Entropy at 298 K and elastic constant C12 of crystals that contain zinc

We calculated the entropy at 298 K and elastic constant C12 of 12 crystals that contain zinc with PET-OMAD-S, using UPET. The results are listed below.

| crystal | entropy at 298 K (J/(K·mol of atoms)) | C12 (GPa) |
|---|---|---|
| BaZn (CsCl type) | 52.9 | 15.00 |
| Zn2CdSe3 (I-4m2) | 38.8 | 29.42 |
| SrZn2As2 (P-3m1) | 37.7 | 30.01 |
| MgZnBeTe3 (P3m1) | 36.0 | 30.22 |
| ZnTe (wurtzite) | 41.1 | 36.81 |
| ScZn (CsCl type) | 35.5 | 60.57 |
| ZnCu2GeS4 (I-42m) | 30.3 | 69.85 |
| CaZnC2O6 (R-3) | 17.8 | 86.40 |
| ZnCdO2 (P3m1) | 26.8 | 94.34 |
| LiZnPtSn (F-43m) | 36.5 | 103.21 |
| MgZnO2 (P3m1) | 19.3 | 111.82 |
| ZnNiCu2 (P4/mmm) | 30.8 | 140.59 |

Compared pair by pair, the crystal whose elastic constant C12 is higher usually has the lower entropy at 298 K. ZnNiCu2 and CaZnC2O6 go against this tendency. ZnNiCu2 has the higher elastic constant C12 (140.59 GPa against 86.40 GPa), yet its entropy at 298 K is higher: 30.8 J/(K·mol of atoms) against 17.8 J/(K·mol of atoms). The 3 crystals that contain oxygen have a mean elastic constant C12 of 97.52 GPa, the others a mean of 57.30 GPa. The elastic constant C12 is highest for ZnNiCu2, at 140.59 GPa, and lowest for BaZn, at 15.00 GPa.